**Calculated effective hole mass, minimum direct gap and formation energy of crystals that contain oxygen**

The table below lists the effective hole mass, minimum direct gap and formation energy of 11 crystals that contain oxygen, calculated with PBE in SIESTA 5.4.2. The column with the mean atomic mass is derived from the formula and not from any calculation.

| crystal | structure | hole mass (mₑ) | minimum direct gap (eV) | mean atomic mass (u) | formation energy (eV/atom) |
|---|---|---|---|---|---|
| Li2TaPO6 | R3 | 2.277 | 3.838 | 32.2 | -2.332 |
| BaGeO3 | P6_3mc | 2.194 | 3.012 | 51.6 | -2.167 |
| ZrHf3O8 | P2/m | 2.019 | 3.611 | 62.9 | -3.507 |
| YTaO4 | P2_1 | 1.797 | 3.264 | 55.6 | -3.236 |
| HgSiO3 | C2/m | 1.507 | 0.575 | 55.3 | -1.580 |
| ZrHfSnO6 | P3m1 | 0.955 | 2.944 | 53.8 | -2.748 |
| BaZrAl2O6 | P4/mmm | 0.811 | 2.054 | 37.9 | -3.032 |
| Sc2SO2 | I4/mmm | 0.634 | 2.248 | 30.8 | -3.062 |
| Zr2Pb3O7 | I4/mmm | 0.569 | 2.102 | 76.3 | -2.255 |
| Sr4Sb2O | I4/mmm | 0.260 | 1.278 | 87.1 | -1.703 |
| Na2Sn2O3 | R-3m | 0.254 | 1.582 | 47.3 | -1.303 |

Of all entries, Li2TaPO6 shows the largest minimum direct gap and HgSiO3 the smallest, with values of 3.838 eV and 0.575 eV. Crystals with a larger minimum direct gap tend to have a larger effective hole mass as well. Zr2Pb3O7 and HgSiO3 run against this tendency. Zr2Pb3O7 has the larger minimum direct gap of the two (2.102 eV and 0.575 eV), while its effective hole mass is smaller (0.569 mₑ and 1.507 mₑ).